Films that contain oxygen, with computed minimum direct gap, ionisation energy and electron affinity

The following values of minimum direct gap, ionisation energy and electron affinity were computed for 8 films that contain oxygen. All calculations were performed with HSE06 in the unnamed code. The geometries were taken from an earlier relaxation carried out with PBE.

| crystal | crystal structure | film | minimum direct gap (eV) | ionisation energy (eV) | electron affinity (eV) |
|---|---|---|---|---|---|
| HfSnO4(010) | Cmmm | 13.8 Å | 3.39 | 8.55 | 5.20 |
| Mg2SnO4(100) | Pbam | 10.4 Å | 3.41 | 7.67 | 4.38 |
| ZnAlInO4(11-20) | R3m | 8.2 Å | 3.18 | 7.01 | 3.86 |
| TiZnO3(010) | Pna2_1 | 7.6 Å | 4.59 | 8.13 | 3.59 |
| Mg2TiSiO6(0001) | – | 9 Å, Si at the surface | 5.07 | 8.35 | 3.27 |
| MgO(110) | rock salt | 10.5 Å | 3.43 | 5.53 | 2.10 |
| ScAlMgO4(11-20) | R3m | 4.9 Å | 4.72 | 6.40 | 1.70 |
| KBrO3(11-20) | R3m | 12.1 Å | 5.78 | 7.48 | 1.70 |

If Mg2SnO4(100) is compared with MgO(110), the values of minimum direct gap, 3.41 eV and 3.43 eV, are seen to be close, while those of electron affinity, 4.38 eV and 2.10 eV, are not. If the crystals are compared pairwise, the one with the larger minimum direct gap mostly has the smaller electron affinity. Exceptions do occur. For HfSnO4(010), a minimum direct gap of 3.39 eV is found together with an electron affinity of 5.20 eV, and for ZnAlInO4(11-20), a minimum direct gap of 3.18 eV together with an electron affinity of 3.86 eV. Thus HfSnO4(010) has the larger minimum direct gap, but its electron affinity is larger.